# Films that contain yttrium compared by mean nearest-neighbour distance, density of states near the Fermi level and work function

Quantum ESPRESSO 7.5 calculations with PBEsol gave the mean nearest-neighbour distance, density of states near the Fermi level and work function of the 10 films that contain yttrium in the table.

\begin{tabular}{lrrrrr}
\hline
crystal & crystal structure & film & mean nearest-neighbour distance (Å) & DOS within 0.2 eV of the Fermi level (states/eV per atom) & work function (eV) \\
\hline
YTaBe2Si2(11-20) & P-3m1 & 7.4 Å & 2.349 & 0.50 & 4.24 \\
YSc5N6(010) & Cmmm & 20.4 Å & 2.211 & 0.02 & 3.88 \\
Ca3Y2Si5(100) & – & 11 Å, Y at the surface & 2.711 & 0.72 & 3.80 \\
YMgTl(10-10) & P-62m & 12.9 Å & 2.979 & 0.63 & 3.44 \\
Y3CuAu(100) & – & 8 Å, Cu at the surface & 2.818 & 1.28 & 3.35 \\
La2Y(10-10) & – & 10 Å, Y at the surface & 3.463 & 2.02 & 3.33 \\
YMgAu2(110) & – & 9 Å, Y at the surface & 2.840 & 0.56 & 3.06 \\
YSc(11-20) & WC type & 6.9 Å & 3.218 & 1.83 & 3.01 \\
Y2C(11-20) & R-3m & 5.3 Å & 2.299 & 1.17 & 2.97 \\
LaY(001) & – & 10 Å, La at the surface & 3.517 & 1.74 & 2.87 \\
\hline
\end{tabular}

A higher density of states near the Fermi level generally goes with a larger mean nearest-neighbour distance here, though not in every case. The tendency fails for Y2C(11-20) compared with YMgAu2(110). Its density of states near the Fermi level is higher (1.17 states/eV per atom against 0.56 states/eV per atom), but its mean nearest-neighbour distance is smaller (2.299 Å against 2.840 Å). The highest density of states near the Fermi level belongs to La2Y(10-10), at 2.02 states/eV per atom, and the lowest density of states near the Fermi level to YSc5N6(010), at 0.02 states/eV per atom.